Calculated ionisation energy, minimum direct gap and electron affinity of films with (001) faces

We calculated the ionisation energy, minimum direct gap and electron affinity of 11 films with (001) faces with HSE06@PBE, using GPAW, and collect the results in the table below. The structures entering the calculations were taken from an earlier relaxation with PBE.

| crystal | crystal structure | film | ionisation energy (eV) | minimum direct gap (eV) | electron affinity (eV) |
|---|---|---|---|---|---|
| Sr2ZrHfO6(001) | P2_1/c | 5.9 Å | 6.2 | 4.7 | 1.543 |
| NaBr(001) | rock salt | 12.1 Å | 7.3 | 5.3 | 1.991 |
| BaI2(001) | Pnma | 5.4 Å | 7.4 | 5.3 | 2.180 |
| NaBiO2(001) | C2/c | 7.2 Å | 5.1 | 2.2 | 2.891 |
| TaAlO4(001) | P2/c | 9.9 Å | 8.0 | 4.8 | 3.190 |
| Ge(001) | P4_32_12 | 8.9 Å, H-capped | 5.4 | 1.9 | 3.576 |
| Si(001) | diamond | 20.5 Å, H-capped | 5.2 | 1.5 | 3.691 |
| ZnF2(001) | rutile | 6.3 Å | 10.3 | 6.4 | 4.094 |
| AgCl(001) | rock salt | 14.0 Å | 6.7 | 3.8 | 4.203 |
| MgGeO3(001) | C2/m | 17.8 Å | 8.4 | 4.1 | 4.281 |
| SnS2(001) | Fd-3m | 5.3 Å | 6.7 | 2.1 | 4.572 |

Values of the minimum direct gap span the interval between 1.5 eV, found for Si(001), and 6.4 eV, found for ZnF2(001). A higher ionisation energy is, for most of the crystals, accompanied by a larger minimum direct gap. For MgGeO3(001) and NaBr(001) the trend is reversed: MgGeO3(001) has the higher ionisation energy of the two (8.4 eV against 7.3 eV), while its minimum direct gap is smaller (4.1 eV against 5.3 eV).